Using VASP 6.6.1 at the PBEsol+D3(BJ) level, we calculated the volume per atom and maximum zone-centre phonon frequency without LO shift of 11 crystals of two elements. The results are tabulated below.

```
crystal     structure  volume per atom (Å³)  max. phonon at Γ, no LO shift (cm⁻¹)
K2Te     antifluorite                 41.53                                120.72
InSb         wurtzite                 33.45                                182.90
RbBr        CsCl type                 31.56                                 90.92
AlSb      zinc blende                 28.47                                322.97
InP       zinc blende                 24.70                                306.38
CdS       zinc blende                 24.16                                246.00
AlP       zinc blende                 19.99                                446.59
La2O3           P-3m1                 15.54                                448.39
CaO         rock salt                 13.16                                292.88
Al2O3            R-3c                  8.44                                752.50
BN           wurtzite                  5.82                               1124.79
```

On the whole, the maximum zone-centre phonon frequency without LO shift tends to fall as the volume per atom rises. AlSb and CdS go against this tendency. AlSb has the larger volume per atom (28.47 Å³ against 24.16 Å³), yet its maximum zone-centre phonon frequency without LO shift is higher (322.97 cm⁻¹ against 246.00 cm⁻¹).